## Elastic constant C44, shear modulus and mean nearest-neighbour distance for crystals that contain cobalt

This memo covers 9 crystals that contain cobalt. Their elastic constant C44, shear modulus and mean nearest-neighbour distance were calculated with LAMMPS 22 Jul 2025 using MEAM, and the results are tabulated below.

```
crystal,C44 (GPa),shear modulus (GPa),mean nearest-neighbour distance (Å)
Co5Pd (P4/mmm),119,101.5,2.513
FeCoNi6 (Fm-3m),119,86.6,2.505
CrFe2CoNi8 (P4/mmm),107,84.3,2.505
MnFe6Co (P4/mmm),126,81.2,2.475
MnFe2Co9 (P4/mmm),108,79.6,2.507
Mn2FeCo9 (P4/mmm),99,76.0,2.501
Co2Cu (CdI2 type),59,70.2,2.495
CoCu (WC type),52,63.6,2.515
CoCu2 (fluorite),53,49.2,2.388
```

A higher shear modulus tends to go with a higher elastic constant C44, although not in every case. Co5Pd and MnFe6Co are an exception: the shear modulus of Co5Pd is higher (101.5 GPa against 81.2 GPa), but its elastic constant C44 of 119 GPa is lower than that of MnFe6Co (126 GPa). The 3 crystals that contain copper have a mean elastic constant C44 of 55 GPa, against 113 GPa for the remainder.